Calculated values of c-axis phonon-limited resistivity at 300 K, bulk modulus, elastic constant C33 and transverse speed of sound are given for 17 crystals that contain titanium. All calculations were carried out in the unnamed plane-wave code at the PBEsol level.

| crystal | c-axis phonon-limited resistivity at 300 K (μΩ cm) | bulk modulus (GPa) | C33 (GPa) | transverse speed of sound (km/s) |
|---|---|---|---|---|
| TiTaCN (P3m1) | 14.64 | 304.81 | 611.99 | 4.0 |
| TiTaNbC3 (I4mm) | 15.13 | 311.53 | 683.66 | 4.9 |
| Ti3C2N (P-3m1) | 15.18 | 278.56 | 549.50 | 6.4 |
| TiTaCo6 (P-6m2) | 17.69 | 256.44 | 486.77 | 3.4 |
| ZrTiC2 (I4_1/amd) | 18.00 | 245.36 | 517.03 | 5.3 |
| Ti2NbC2N (I4mm) | 19.72 | 294.79 | 618.32 | 5.8 |
| TiNb2Si2 (P4/mbm) | 20.97 | 193.35 | 323.08 | 4.6 |
| TiTaW2 (P4mm) | 21.43 | 219.95 | 291.11 | 2.2 |
| TiAg3 (P4/mmm) | 23.29 | 122.44 | 157.30 | 1.9 |
| TiGa2Ag (I-4m2) | 24.54 | 113.82 | 157.61 | 2.4 |
| TiMoSiC (P6_3mc) | 26.25 | 210.18 | 334.21 | 4.5 |
| TiGa (P4/mmm) | 28.59 | 129.40 | 200.31 | 3.4 |
| Ti2NbAl5 (P4/mmm) | 31.05 | 122.87 | 219.15 | 4.4 |
| Ti2TaAl5 (P4/mmm) | 31.96 | 124.44 | 219.32 | 3.9 |
| Zr2TiSi2 (P4/mbm) | 42.90 | 146.72 | 217.84 | 4.2 |
| Ti3Ru2 (I4/mmm) | 45.83 | 200.60 | 340.59 | 3.6 |
| Ti3Al2RuN2 (P3m1) | 221.55 | 163.24 | 301.61 | 4.3 |

The lowest c-axis phonon-limited resistivity at 300 K was calculated for TiTaCN, 14.64 μΩ cm, whereas Ti3Al2RuN2 reaches the highest c-axis phonon-limited resistivity at 300 K in the set, 221.55 μΩ cm. An inverse relation between bulk modulus and c-axis phonon-limited resistivity at 300 K is observed: a higher bulk modulus mostly goes with a lower c-axis phonon-limited resistivity at 300 K. A counterexample is Ti3Ru2, whose bulk modulus (200.60 GPa) is higher than that of TiAg3 (122.44 GPa) but whose c-axis phonon-limited resistivity at 300 K (45.83 μΩ cm) is higher than the value for TiAg3 (23.29 μΩ cm). A further exception is found for Ti3Al2RuN2 and TiGa2Ag: Ti3Al2RuN2 has the higher bulk modulus (163.24 GPa against 113.82 GPa), yet its c-axis phonon-limited resistivity at 300 K is higher than that of TiGa2Ag (221.55 μΩ cm against 24.54 μΩ cm).